**Copper-doped crystals that contain mercury compared by substitution energy, change in volume per atom and distance to the site's neighbours**

Here we look at 6 copper-doped crystals that contain mercury. For each one, the substitution energy, change in volume per atom and distance to the site's neighbours were computed with PBEsol, using VASP, and the results are collected in the table.

\begin{tabular}{lrrrrr}
\hline
crystal & crystal structure & defect & substitution energy (eV) & change in volume (\%) & mean distance to neighbours (Å) \\
\hline
ZnHgSeS & Pmm2 & Cu-doped, cell of 32 atoms & 0.3 & -2.6 & 2.3387 \\
ZnHgS2 & R3m & Cu-doped, cell of 28 atoms & 1.5 & -1.2 & 2.2980 \\
Zn3Hg2Te3S2 & R3m & Cu-doped, cell of 30 atoms & 0.8 & -1.3 & 2.5135 \\
ZrHg3 & Cu3Au type & Cu-doped, cell of 32 atoms & 1.8 & -0.8 & 3.0498 \\
CdHgS2 & R3m & Cu-doped, cell of 28 atoms & 0.4 & -3.0 & 2.2752 \\
Li4NiHg2Sn & R3m & Cu-doped, cell of 32 atoms & 0.0 & 0.7 & 2.6987 \\
\hline
\end{tabular}

A crystal with a larger distance to the site's neighbours will, more often than not, also have a larger change in volume per atom. The trend breaks for Cu-doped ZnHgSeS and Cu-doped ZnHgS2: Cu-doped ZnHgSeS has a larger distance to the site's neighbours (2.3387 Å, against 2.2980 Å for Cu-doped ZnHgS2), but the change in volume per atom of Cu-doped ZnHgSeS is smaller, at −2.6 % against −1.2 %. Cu-doped ZnHgS2 and Cu-doped CdHgS2 have nearly the same distance to the site's neighbours, 2.2980 Å and 2.2752 Å, but clearly different change in volume per atom: −1.2 % against −3.0 %. For change in volume per atom, the table runs from −3.0 % for Cu-doped CdHgS2 up to 0.7 % for Cu-doped Li4NiHg2Sn. All defects are taken as neutral. Their energies refer to atoms exchanged with the pure elements.